### Point defects in crystals that contain tantalum: distance to the site's neighbours and change in volume per atom

Using LAMMPS with EAM, the distance to the site's neighbours and change in volume per atom were calculated for 12 point defects in crystals that contain tantalum. The table shows the results.

| crystal | crystal structure | defect | mean distance to neighbours (Å) | change in volume (%) |
|---|---|---|---|---|
| TaMo | Cmmm | 25% Fe | 2.75 | -3.357 |
| TaW | Cmmm | 6.25% Fe | 2.74 | -0.818 |
| Ta2Cu3 | I4/mmm | Ni-doped, cell of 25 atoms | 2.65 | -0.574 |
| TaCo2 | cubic Laves | Fe-doped, cell of 24 atoms | 2.40 | -0.003 |
| TaAlCo2 | Heusler | Ni-doped, cell of 32 atoms | 2.61 | 0.021 |
| TaPd3 | I4/mmm | Ti-doped, cell of 36 atoms | 2.82 | 0.029 |
| Ta2Ni | I4/mcm | Fe-doped, cell of 24 atoms | 2.59 | 0.167 |
| Ta | bcc | 6.25% Zr | 2.91 | 1.381 |
| Ta3WMo2 | Amm2 | 25% Ag | 3.00 | 1.528 |
| TaAl3 | Cu3Au type | Au-doped, cell of 32 atoms | 2.91 | 3.201 |
| TaMo5 | Cmmm | 5% Pb | 2.90 | 3.757 |
| Ta2Al5Ag | P4/mmm | Pb-doped, cell of 32 atoms | 3.09 | 4.978 |

Looking at the distance to the site's neighbours column, the largest value belongs to Pb-doped Ta2Al5Ag (3.09 Å) and the smallest to Fe-doped TaCo2 (2.40 Å). A larger distance to the site's neighbours mostly goes with a larger change in volume per atom in this table. The tendency does not hold for TaMo with 25% Fe and Fe-doped Ta2Ni: TaMo with 25% Fe has the larger distance to the site's neighbours, 2.75 Å against 2.59 Å, but a smaller change in volume per atom, -3.357 % against 0.167 %.